**Densities of states near the Fermi level of crystals of space group P4mm: calculated values**

Calculations with LDA in GPAW 26.7.0 were made for 15 crystals of space group P4mm, and the densities of states near the Fermi level obtained from them are listed below. The atomic positions and cells had been relaxed with r2SCAN before the present calculations were made. The mean atomic mass was not a result of the calculations. It followed directly from the formula.

| crystal | mean atomic mass (u) | DOS within 0.2 eV of the Fermi level (states/eV per atom) |
|---|---|---|
| Mg2ZnGeS4 | 39.4 | 0.050 |
| TiPbSe3 | 98.4 | 0.137 |
| WMoSi2Ge2 | 80.2 | 0.154 |
| TaWSi2Ge2 | 94.4 | 0.245 |
| Al5Ni3CuIr | 56.7 | 0.303 |
| Al2NiCu | 44.1 | 0.310 |
| Al5Ni3CuRu | 47.6 | 0.328 |
| In3Cu3Sn2 | 96.6 | 0.410 |
| Al2CuIr | 77.4 | 0.416 |
| Al2CuRh | 55.1 | 0.418 |
| Al5CoNi3Cu | 43.3 | 0.421 |
| CoPdPtSi3 | 74.1 | 0.509 |
| Mg2Co3Ni3C2 | 42.6 | 0.675 |
| TaCo3Ru3Mo | 94.6 | 0.906 |
| TiTaCo3Ru3 | 88.6 | 1.210 |

The highest density of states near the Fermi level in the table was that of TiTaCo3Ru3, 1.210 states/eV per atom, and the lowest was that of Mg2ZnGeS4, 0.050 states/eV per atom. Between the density of states near the Fermi level and the mean atomic mass, no clear relation could be made out for these crystals. The 3 crystals that contain ruthenium had a mean density of states near the Fermi level of 0.815 states/eV per atom, the others one of 0.337 states/eV per atom.